### Table of substitution energy and distance to the site's neighbours for palladium-doped crystals

We calculated the substitution energy and distance to the site's neighbours of 19 palladium-doped crystals. The method was MACE-MPA-0, and the program was MACE 0.3.16. The results are in the table.

```json
[
  {"crystal": "AlInIr6", "crystal structure": "P4/mmm", "defect": "Pd-doped, cell of 32 atoms", "substitution energy (eV)": -0.73, "mean distance to neighbours (Å)": 2.8364},
  {"crystal": "Pt", "crystal structure": "hcp", "defect": "Pd-doped, cell of 36 atoms", "substitution energy (eV)": -0.10, "mean distance to neighbours (Å)": 2.8183},
  {"crystal": "AlPt3", "crystal structure": "Cu3Au type", "defect": "Pd-doped, cell of 32 atoms", "substitution energy (eV)": 0.10, "mean distance to neighbours (Å)": 2.7713},
  {"crystal": "AuSb2", "crystal structure": "Pa-3", "defect": "Pd-doped, cell of 24 atoms", "substitution energy (eV)": -0.78, "mean distance to neighbours (Å)": 2.7355},
  {"crystal": "Fe6NiPt", "crystal structure": "Fm-3m", "defect": "Pd-doped, cell of 32 atoms", "substitution energy (eV)": -0.15, "mean distance to neighbours (Å)": 2.6642},
  {"crystal": "Al2Cu", "crystal structure": "I4/mcm", "defect": "Pd-doped, cell of 24 atoms", "substitution energy (eV)": -1.26, "mean distance to neighbours (Å)": 2.6016},
  {"crystal": "InSb", "crystal structure": "zinc blende", "defect": "Pd-doped, cell of 32 atoms", "substitution energy (eV)": 0.04, "mean distance to neighbours (Å)": 2.5912},
  {"crystal": "Al6Cu2Ru", "crystal structure": "P-3m1", "defect": "Pd-doped, cell of 36 atoms", "substitution energy (eV)": -0.76, "mean distance to neighbours (Å)": 2.5744},
  {"crystal": "FeNi3", "crystal structure": "Cu3Au type", "defect": "Pd-doped, cell of 32 atoms", "substitution energy (eV)": 0.62, "mean distance to neighbours (Å)": 2.5653},
  {"crystal": "SrNi2Ge", "crystal structure": "P6_3/mmc", "defect": "Pd-doped, cell of 32 atoms", "substitution energy (eV)": -0.51, "mean distance to neighbours (Å)": 2.5638},
  {"crystal": "Mn2Co21B6", "crystal structure": "Fm-3m", "defect": "Pd-doped, cell of 29 atoms", "substitution energy (eV)": 0.54, "mean distance to neighbours (Å)": 2.5495},
  {"crystal": "HfNi2", "crystal structure": "cubic Laves", "defect": "Pd-doped, cell of 24 atoms", "substitution energy (eV)": 0.03, "mean distance to neighbours (Å)": 2.5327},
  {"crystal": "LaAl3Au", "crystal structure": "I4mm", "defect": "Pd-doped, cell of 25 atoms", "substitution energy (eV)": -0.35, "mean distance to neighbours (Å)": 2.4921},
  {"crystal": "SnS2", "crystal structure": "Fd-3m", "defect": "Pd-doped, cell of 24 atoms", "substitution energy (eV)": 0.88, "mean distance to neighbours (Å)": 2.4303},
  {"crystal": "InP", "crystal structure": "zinc blende", "defect": "Pd-doped, cell of 32 atoms", "substitution energy (eV)": 0.66, "mean distance to neighbours (Å)": 2.3963},
  {"crystal": "ZnSnP2", "crystal structure": "I-42d", "defect": "Pd-doped, cell of 32 atoms", "substitution energy (eV)": 1.06, "mean distance to neighbours (Å)": 2.3636},
  {"crystal": "NbN", "crystal structure": "WC type", "defect": "Pd-doped, cell of 36 atoms", "substitution energy (eV)": 3.61, "mean distance to neighbours (Å)": 2.3457},
  {"crystal": "Li2TaNbO6", "crystal structure": "R3", "defect": "Pd-doped, cell of 40 atoms", "substitution energy (eV)": 5.20, "mean distance to neighbours (Å)": 2.3250},
  {"crystal": "HfTiO4", "crystal structure": "Pmma", "defect": "Pd-doped, cell of 24 atoms", "substitution energy (eV)": 8.97, "mean distance to neighbours (Å)": 2.0473}
]
```

Of all the crystals, Pd-doped AlInIr6 reached the largest distance to the site's neighbours: 2.8364 Å. Pd-doped HfTiO4 had the smallest distance to the site's neighbours: 2.0473 Å. A higher substitution energy generally went with a smaller distance to the site's neighbours. This was a tendency, not a strict rule.

The tendency failed for Pd-doped AlPt3 and Pd-doped SrNi2Ge. Pd-doped AlPt3 had a higher substitution energy (0.10 eV against -0.51 eV). But its distance to the site's neighbours of 2.7713 Å was larger than the 2.5638 Å of Pd-doped SrNi2Ge. The same happened with Pd-doped Pt and Pd-doped Al6Cu2Ru. Pd-doped Pt had a higher substitution energy (-0.10 eV for Pd-doped Pt, -0.76 eV for Pd-doped Al6Cu2Ru). But its distance to the site's neighbours was larger, at 2.8183 Å compared with 2.5744 Å.

The defect energies were for neutral defects, with atoms exchanged with the pure elements.